**The minimum direct gap, ionisation energy and electron affinity of films with (0001) faces**

Using HSE06@PBE in GPAW, we calculated the minimum direct gap, ionisation energy and electron affinity of 8 films with (0001) faces, and the results are collected in the table below. The crystal structures had already been relaxed with PBEsol before these calculations were made.

```
crystal         crystal structure                    film  minimum direct gap (eV)  ionisation energy (eV)  electron affinity (eV)
SnO2(0001)                 P3_121                   6.3 Å                    2.992                   9.197                    6.21
SiO2(0001)                 P3_221                  16.3 Å                    5.823                   9.760                    4.00
CO2(0001)                       –   8 Å, O at the surface                    7.747                  10.644                    3.06
CaCd2Sb2(0001)                  –  8 Å, Cd at the surface                    1.436                   4.377                    2.94
CaMg2Sb2(0001)              P-3m1                  14.9 Å                    2.348                   4.205                    2.33
LiNbO3(0001)                  R-3                  18.9 Å                    5.920                   7.901                    1.99
La2O3(0001)                 P-3m1                   6.0 Å                    5.523                   6.689                    1.26
C(0001)                  P6_3/mmc        18.7 Å, H-capped                    2.896                   3.621                    0.73
```

SnO2(0001) has the largest electron affinity in the table, 6.21 eV, and C(0001) the smallest electron affinity, 0.73 eV. The electron affinity and the ionisation energy move together for most of these crystals, a larger electron affinity generally coming with a higher ionisation energy. One pair that breaks the pattern is SnO2(0001) and CO2(0001). Although SnO2(0001) has a larger electron affinity (6.21 eV, compared with 3.06 eV for CO2(0001)), its ionisation energy is lower (9.197 eV, compared with 10.644 eV). The same thing happens with CaCd2Sb2(0001) and LiNbO3(0001), whose electron affinities are 2.94 eV and 1.99 eV respectively. Despite the larger electron affinity, CaCd2Sb2(0001) ends up with an ionisation energy of 4.377 eV, which is lower than the 7.901 eV of LiNbO3(0001).